# Effective electron mass and minimum direct gap of crystals that contain phosphorus

We calculated the effective electron mass and minimum direct gap of 9 crystals that contain phosphorus with rSCAN, using VASP 6.6.1, and collect the values below. The crystal structures had been relaxed with r2SCAN before these calculations. Unlike the other columns, the mean atomic mass comes from the formula and not from the calculations. Calculations of this kind do not show whether all of these crystals can be made. Some exist only on paper.

| crystal | electron mass (mₑ) | minimum direct gap (eV) | mean atomic mass (u) |
|---|---|---|---|
| B3SbAsP (Imm2) | 0.3 | 0.68 | 43.35 |
| Ga2InAs2P (Imm2) | 0.1 | 0.90 | 72.51 |
| Al5GaSb2P4 (Cm) | 0.4 | 0.97 | 47.67 |
| Ga6SbAsP4 (C222) | 0.1 | 1.13 | 61.58 |
| AlIn2AsP2 (P3m1) | 0.1 | 1.42 | 65.58 |
| SiGeP2O (P2_1) | 0.4 | 1.76 | 35.73 |
| InPO4 (Pnma) | 0.4 | 3.81 | 34.96 |
| GaPO4 (Pnma) | 0.4 | 4.67 | 27.45 |
| AlPO4 (Pnma) | 0.5 | 6.57 | 20.33 |

- AlPO4 reaches the largest minimum direct gap in the table (6.57 eV), while B3SbAsP has the smallest (0.68 eV).
- The table shows a tendency for the minimum direct gap to drop as the mean atomic mass rises.
- AlIn2AsP2 and B3SbAsP go against this tendency. AlIn2AsP2 has the higher mean atomic mass (65.58 u against 43.35 u), yet its minimum direct gap, 1.42 eV, is larger than that of B3SbAsP, 0.68 eV.
- The series AlPO4 6.57 eV, GaPO4 4.67 eV, InPO4 3.81 eV replaces one element by the next heavier one in its group. The minimum direct gap drops each time.